## Change in volume per atom and distance to the site's neighbours across point defects in crystals that contain tin

What this table holds is the change in volume per atom and distance to the site's neighbours of 8 point defects in crystals that contain tin. None of it is measured: every value comes from PBE+D3(BJ) calculations run in VASP.

```
crystal	crystal structure	defect	change in volume (%)	mean distance to neighbours (Å)
SnS2	Fd-3m	25% Al	-5.729	2.4276
HfSnS4	C2/m	25% Al	-3.722	2.4537
PtSn2Se6	P-3m1	Al-doped, cell of 36 atoms	-2.352	2.5978
TiSn3SeS7	P3m1	Ta-doped, cell of 36 atoms	-0.557	2.4681
Hf2SnS6	P-3m1	Br-doped, cell of 36 atoms	0.450	2.7689
SnO	P4/nmm	Cl-doped, cell of 32 atoms	1.541	2.6328
ReSnS4	P-6m2	I-doped, cell of 24 atoms	3.138	2.7855
Sn3SeS5	P3m1	20% Cl	3.588	2.8312
```

Looking across the table, a larger distance to the site's neighbours tends to come with a larger change in volume per atom. The tendency does not hold for every pair. Al-doped PtSn2Se6 has the larger distance to the site's neighbours (2.5978 Å against 2.4681 Å for Ta-doped TiSn3SeS7), yet its change in volume per atom of -2.352 % is smaller than that of Ta-doped TiSn3SeS7, at -0.557 %. Of all the crystals here, the distance to the site's neighbours is largest for Sn3SeS5 with 20% Cl (2.8312 Å) and smallest for SnS2 with 25% Al (2.4276 Å).